### Computed mean nearest-neighbour distance and work function for single layers

For 12 single layers, the table gives the mean nearest-neighbour distance and work function as obtained from RPBE calculations carried out with VASP.

```json
[
  {"crystal": "ReTe2", "mean nearest-neighbour distance (Å)": 2.719, "work function (eV)": 3.82},
  {"crystal": "ReWMoS6", "mean nearest-neighbour distance (Å)": 2.414, "work function (eV)": 3.89},
  {"crystal": "Re2WS6", "mean nearest-neighbour distance (Å)": 2.412, "work function (eV)": 3.91},
  {"crystal": "ReMoS4", "mean nearest-neighbour distance (Å)": 2.404, "work function (eV)": 4.33},
  {"crystal": "Si", "mean nearest-neighbour distance (Å)": 2.263, "work function (eV)": 4.53},
  {"crystal": "CdO", "mean nearest-neighbour distance (Å)": 2.323, "work function (eV)": 4.56},
  {"crystal": "NiO", "mean nearest-neighbour distance (Å)": 1.937, "work function (eV)": 4.76},
  {"crystal": "CuO", "mean nearest-neighbour distance (Å)": 1.972, "work function (eV)": 4.84},
  {"crystal": "NbSnTe4", "mean nearest-neighbour distance (Å)": 2.865, "work function (eV)": 4.99},
  {"crystal": "NbSnSe4", "mean nearest-neighbour distance (Å)": 2.661, "work function (eV)": 5.39},
  {"crystal": "NbSnS4", "mean nearest-neighbour distance (Å)": 2.527, "work function (eV)": 5.66},
  {"crystal": "HfSnSe4", "mean nearest-neighbour distance (Å)": 2.725, "work function (eV)": 5.88}
]
```

The largest mean nearest-neighbour distance in the table belongs to NbSnTe4 (2.865 Å), the smallest to NiO (1.937 Å). No clear trend links the work function to the mean nearest-neighbour distance among the entries listed.